**Calculated change in volume per atom, substitution energy and distance to the site's neighbours for point defects in crystals that contain nitrogen**

Calculations with PBE in SIESTA supplied the change in volume per atom, substitution energy and distance to the site's neighbours for the 6 point defects in crystals that contain nitrogen listed here.

| crystal | crystal structure | defect | change in volume (%) | substitution energy (eV) | mean distance to neighbours (Å) |
|---|---|---|---|---|---|
| GaInAsN | P3m1 | Si-doped, cell of 36 atoms | -0.8 | -1.121 | 1.793 |
| SrN2 | I4/mmm | C-doped, cell of 24 atoms | 1.3 | 0.441 | 1.234 |
| LiZnN | half-Heusler | Hg-doped, cell of 48 atoms | 4.6 | 4.547 | 2.389 |
| Sc2InN3 | P-3m1 | O-doped, cell of 24 atoms | 0.0 | -2.242 | 2.351 |
| InN | zinc blende | Mg-doped, cell of 32 atoms | -1.1 | -0.311 | 2.131 |
| Si3N4 | P6_3/m | O-doped, cell of 28 atoms | 1.1 | 1.422 | 1.835 |

Read row by row, the table suggests that the substitution energy mostly follows the change in volume per atom upward. One departure from the rule concerns O-doped Sc2InN3 and Mg-doped InN. Although O-doped Sc2InN3 has the larger change in volume per atom (0.0 %, compared with -1.1 %), its substitution energy of -2.242 eV is lower than the -0.311 eV of Mg-doped InN. Of all the entries, Hg-doped LiZnN shows the largest change in volume per atom and Mg-doped InN the smallest: 4.6 % against -1.1 %. For the 3 members of the table that contain indium, the mean change in volume per atom comes to -0.6 %. The other crystals reach a mean of 2.3 %.